The table below lists the elastic constant C33 and Poisson's ratio I have calculated so far for 12 crystals of space group P3m1, using PBE+D3(BJ) in the unnamed code.

| crystal | C33 (GPa) | Poisson's ratio |
|---|---|---|
| In4TeSe2S | 35 | 0.2690 |
| PtTeSe | 76 | 0.2653 |
| Nb2Mo2TeSe7 | 68 | 0.2606 |
| ReWSeS3 | 68 | 0.2514 |
| Al4TeSe2S | 35 | 0.2470 |
| PtSnS4 | 32 | 0.2455 |
| Sn2SeS3 | 30 | 0.2394 |
| TaWSeS3 | 71 | 0.2392 |
| Ga4TeSe2S | 35 | 0.2365 |
| ReWTeS3 | 68 | 0.2269 |
| ZrTiSe2S2 | 46 | 0.2038 |
| WMoSeS3 | 66 | 0.2014 |

Knowing the Poisson's ratio of a crystal here tells me little about its elastic constant C33. PtTeSe comes out with the highest elastic constant C33 in the table, 76 GPa, while the lowest elastic constant C33, 30 GPa, belongs to Sn2SeS3.